This table lists the Young's modulus and elastic constant C13 of 14 crystals that contain bismuth. The values were calculated with MACE-MPA-0 in MACE 0.3.16.

```
crystal      structure  Young's modulus (GPa)  C13 (GPa)
Sc2AlBiO6          R-3                  170.9       64.9
YScBi2O6            R3                  118.9       92.8
NiPbBi2O6           R3                  102.5       56.8
InFeBi2O6           R3                   99.2       47.5
LaLuBiAs           R3m                   86.1       45.0
LaAgBiSb        P4/nmm                   75.8       44.0
Y4AlPd4Bi         P4/m                   64.8       69.8
AlGaBiSb           R3m                   57.3       31.2
Al4Bi2SbAs       P-4m2                   53.3       42.2
Ba2Ca2BiSbS       I4mm                   48.3        9.0
Al2In3BiAs4        R3m                   44.4       33.2
GaBiSbAs           R3m                   36.0       32.9
InBi          wurtzite                   32.7       23.1
Cd2BiAsTe6        P31m                   17.6       19.1
```

Most crystals with a higher elastic constant C13 also show a higher Young's modulus. This does not have to hold for every pair. The trend does not hold for Y4AlPd4Bi and InFeBi2O6. Y4AlPd4Bi has an elastic constant C13 of 69.8 GPa, while InFeBi2O6 has 47.5 GPa. However, Y4AlPd4Bi has a Young's modulus of 64.8 GPa, which is lower than the 99.2 GPa of InFeBi2O6. Likewise, Al2In3BiAs4 and AlGaBiSb go against the tendency. The elastic constant C13 is higher for Al2In3BiAs4 (33.2 GPa) than for AlGaBiSb (31.2 GPa). The Young's modulus of Al2In3BiAs4 (44.4 GPa) is nevertheless lower than that of AlGaBiSb (57.3 GPa). Among these crystals, the Young's modulus is highest for Sc2AlBiO6, with 170.9 GPa. It is lowest for Cd2BiAsTe6, with 17.6 GPa.